We calculated mean nearest-neighbour distances for 12 crystals of space group Pmmn with PBEsol in the unnamed code, and the results are collected in the table below. The mean atomic mass column is worked out from the formula and is not an output of the calculations.

```
crystal	mean nearest-neighbour distance (Å)	mean atomic mass (u)
Nb2O5	1.8596	38
ZrNbC2	2.2474	52
NiPtGe	2.3666	109
Ni3Sn	2.5236	74
LiAgCl2	2.5679	46
Cd2TeS	2.7319	96
AgPt	2.7443	151
Hg2TeS	2.7515	140
AgPd	2.7563	107
Sn2TeS	2.9104	99
Ag3Sn	2.9215	111
Pb2TeSe	3.0771	155
```

Pb2TeSe comes out on top for mean nearest-neighbour distance with 3.0771 Å, while Nb2O5 sits at the bottom with 1.8596 Å. In most cases a higher mean atomic mass goes along with a larger mean nearest-neighbour distance. NiPtGe goes against this: its mean atomic mass is higher than that of Cd2TeS (109 u against 96 u), yet its mean nearest-neighbour distance is smaller (2.3666 Å against 2.7319 Å). A further case is AgPt. With 151 u, it has the higher mean atomic mass compared with 99 u for Sn2TeS, yet its mean nearest-neighbour distance of 2.7443 Å is smaller than the 2.9104 Å found for Sn2TeS. Close mean atomic mass values do not guarantee close mean nearest-neighbour distance values. NiPtGe and Ag3Sn sit at 109 u and 111 u for mean atomic mass, but at 2.3666 Å and 2.9215 Å for mean nearest-neighbour distance.